The lattice parameter c and elastic constant C11 of the 6 crystals of space group I-42m that contain germanium in the following table are calculated values, obtained with r2SCAN as implemented in VASP 6.6.1.

```
crystal,c (Å),C11 (GPa)
Si7Ge,10.93,164.3
Ga2CdGeAs4,11.37,103.9
BeAg2GeS4,12.30,86.0
In4GeP2Te,12.35,77.2
In4GeSb2Te,12.97,62.1
In4GeBi2Te,13.20,54.8
```

Among the entries, Si7Ge has the highest elastic constant C11 at 164.3 GPa, while In4GeBi2Te has the lowest, at 54.8 GPa. Sorting the crystals by lattice parameter c gives exactly the reverse of the order obtained by sorting them by elastic constant C11, without exception. Among the 3 crystals that contain indium, the elastic constant C11 averages 64.7 GPa, whereas the others give a mean of 118.1 GPa.